The Fermi velocity and density of states near the Fermi level shown in the table for 8 crystals that contain carbon are not measured but computed, using LDA as implemented in FLEUR. Before these calculations, the crystal structures had been relaxed with a different method, namely r2SCAN. Mean atomic mass is included for comparison, but it comes from the formula and not from the calculations.

```
crystal,structure,mean atomic mass (u),mean Fermi velocity (×10⁵ m/s),DOS within 0.2 eV of the Fermi level (states/eV per atom)
TiNb2C,R-3m,61.42,2.94,1.03
HfMoCN,P3m1,75.11,3.54,0.36
TaNbCN,Pmm2,74.97,3.75,0.53
SiC,rock salt,20.05,4.73,0.14
TiTaCN,R3m,63.71,6.52,0.34
TiTaC2,P4/mmm,63.21,6.77,0.31
HfTaC2,P4/mmm,95.87,7.82,0.28
SiC,WC type,20.05,10.82,0.28
```

- TiNb2C stands out with a density of states near the Fermi level of 1.03 states/eV per atom, the highest in the table, while the density of states near the Fermi level of SiC (rock salt), at 0.14 states/eV per atom, is the lowest.
- As a tendency, the crystals whose Fermi velocity is higher show a lower density of states near the Fermi level, even if a few do not fit.
- A counterexample is provided by TiTaC2, whose Fermi velocity of 6.77 ×10⁵ m/s is higher than the 4.73 ×10⁵ m/s of SiC (rock salt), while its density of states near the Fermi level (0.31 states/eV per atom) is nevertheless higher than the 0.14 states/eV per atom of SiC (rock salt).